Here we list density and volume per atom for 12 crystals of space group Pm that contain germanium. The calculations used PBEsol and were run in GPAW. The mean atomic mass is given by the formula of each crystal. It is not a result of the calculations.

| crystal | density (g/cm³) | mean atomic mass (u) | volume per atom (Å³) |
|---|---|---|---|
| CsRbGe2Br6 | 3.947 | 84.3 | 35.5 |
| Ge2Sn2TeSeS2 | 5.579 | 81.7 | 24.3 |
| SiGePb4C2 | 8.180 | 119.2 | 24.2 |
| Si3Ge12Sn | 4.844 | 67.2 | 23.0 |
| GeSnS2 | 5.012 | 63.9 | 21.2 |
| HfTi3Si3Ge | 6.445 | 59.9 | 15.4 |
| ZrNiSiGe | 6.756 | 62.7 | 15.4 |
| CoNiPd2Si2Ge2 | 7.998 | 66.5 | 13.8 |
| CoNi2PtSi2Ge2 | 9.014 | 71.6 | 13.2 |
| CoCuSiGe | 7.165 | 55.8 | 12.9 |
| SiGe5N8 | 4.892 | 35.9 | 12.2 |
| Co2Ni2Si3Ge | 6.790 | 49.0 | 12.0 |

Crystals with a higher mean atomic mass mostly have a larger volume per atom as well. There are exceptions. The trend does not hold for CoNi2PtSi2Ge2 and GeSnS2. Mean atomic mass: 71.6 u for CoNi2PtSi2Ge2, 63.9 u for GeSnS2. Volume per atom: 13.2 Å³ for CoNi2PtSi2Ge2, 21.2 Å³ for GeSnS2. So CoNi2PtSi2Ge2 has the higher mean atomic mass, but its volume per atom is smaller. The volume per atom is largest for CsRbGe2Br6 and smallest for Co2Ni2Si3Ge. The values are 35.5 Å³ and 12.0 Å³. For the 9 crystals that contain silicon, the volume per atom averages 15.8 Å³. For the remaining crystals it averages 27.0 Å³.

The calculations cannot tell whether each crystal can be made. Some of them are known only from calculations.